For 8 crystals of space group Pm-3m that contain boron, the density of states near the Fermi level and lattice parameter a were calculated with MS2 using VASP, and the results are collected in the table below. Unlike the other columns, the mean atomic mass was not calculated. It is fixed by the formula of each crystal.

```
crystal  DOS within 0.2 eV of the Fermi level (states/eV per atom)  mean atomic mass (u)   a (Å)
La3AlB                                                       0.987                 90.90  5.2698
Sc3InB                                                       0.866                 52.10  4.6841
Sc3TlB                                                       0.795                 70.01  4.6806
YRh3B                                                        0.667                 81.69  4.1682
Ti3AlB                                                       0.570                 36.28  4.2546
Hf4BC3                                                       0.259                 95.10  4.6533
Sc3PbB                                                       0.230                 70.58  4.6807
LaB6                                                         0.129                 29.11  4.1344
```

If the crystals are compared in pairs, the one with the higher density of states near the Fermi level usually also has the larger lattice parameter a. YRh3B and Sc3PbB go against this tendency. The density of states near the Fermi level is higher for YRh3B (0.667 states/eV per atom) than for Sc3PbB (0.230 states/eV per atom), whereas the lattice parameter a of YRh3B, 4.1682 Å, is smaller than that of Sc3PbB, 4.6807 Å. La3AlB has the highest density of states near the Fermi level in the table, at 0.987 states/eV per atom, whereas the lowest density of states near the Fermi level belongs to LaB6, at 0.129 states/eV per atom.